### Crystals that contain sulfur: bulk modulus and mean nearest-neighbour distance

For each of 15 crystals that contain sulfur, the bulk modulus and mean nearest-neighbour distance were calculated with PBEsol in VASP 6.6.1 and entered in the table below.

```
crystal	structure	bulk modulus (GPa)	mean nearest-neighbour distance (Å)
Li2S	antifluorite	42.49	2.449
LuAgS2	R-3m	80.42	2.690
Cd4TeSeS2	Cm	51.92	2.584
Zn2CdSeS2	I-4m2	68.21	2.387
KNbS2	P6_3/mmc	78.47	2.634
AgS	zinc blende	72.69	2.417
ZnS	NiAs type	98.09	2.521
NaLaS2	R-3m	41.67	2.890
In2S3	R-3c	79.94	2.558
Zn2SeS	R3m	71.38	2.350
ZnCd3Te2S2	Cmm2	52.70	2.508
NaCuS	P4/nmm	54.88	2.552
In4SeS3	Pm	33.11	2.542
Hg4SeS3	Pmm2	57.55	2.563
Y2SeS	P4/mmm	94.78	2.789
```

ZnS shows the highest bulk modulus in the table (98.09 GPa), In4SeS3 the lowest (33.11 GPa). No clear relation between the mean nearest-neighbour distance and the bulk modulus appears in this table. ZnS and ZnCd3Te2S2 have almost the same mean nearest-neighbour distance (2.521 Å and 2.508 Å) but a clearly different bulk modulus (98.09 GPa and 52.70 GPa).